Density, elastic constant C11, minimum optical phonon frequency and Debye temperature across crystals of three elements

These are calculated values, not measured ones: density, elastic constant C11, minimum optical phonon frequency and Debye temperature for 11 crystals of three elements, computed with PET-OMAD-S using UPET.

| crystal | structure | density (g/cm³) | C11 (GPa) | min. optical phonon at Γ (cm⁻¹) | elastic Debye temperature (K) |
|---|---|---|---|---|---|
| Ni2NF | P-4m2 | 6.27 | 209.8 | 164.36 | 420.0 |
| LaHfN2 | R-3m | 10.17 | 282.7 | 80.03 | 416.9 |
| YAl2Si2 | P-3m1 | 3.37 | 123.3 | 148.98 | 411.3 |
| Hf5Al2C3 | R-3m | 10.51 | 279.0 | 44.82 | 399.9 |
| MgCdO2 | I-42d | 5.05 | 134.2 | 94.63 | 344.3 |
| Ti2CuAg | P4/mmm | 7.42 | 142.1 | 93.79 | 300.4 |
| YOs4Sb12 | Im-3 | 9.55 | 186.7 | -53.07 | 248.7 |
| RbKH2 | P4/mmm | 2.17 | 26.8 | 61.37 | 242.4 |
| Ca5Br8Cl2 | P4/n | 3.80 | 61.8 | 35.54 | 228.9 |
| AuSbS2 | R-3m | 8.03 | 123.5 | 82.32 | 142.1 |
| Ge2SnPb2 | R3m | 7.00 | 51.9 | 10.14 | 135.9 |

RbKH2 sits at the low end with an elastic constant C11 of 26.8 GPa, and LaHfN2 at the high end with 282.7 GPa. There is a tendency for the elastic constant C11 to be higher where the density is higher. The trend breaks for AuSbS2 and Ni2NF. Although AuSbS2 has the higher density of the two (8.03 g/cm³ and 6.27 g/cm³), its elastic constant C11 is lower, at 123.5 GPa against 209.8 GPa. The trend also fails for Ge2SnPb2 and YAl2Si2. For Ge2SnPb2 the density is 7.00 g/cm³, against 3.37 g/cm³ for YAl2Si2, so its density is higher. Its elastic constant C11, however, is lower: 51.9 GPa compared with 123.3 GPa. The table lists imaginary phonon frequencies as negative numbers. If one appears, the structure in this form is not stable.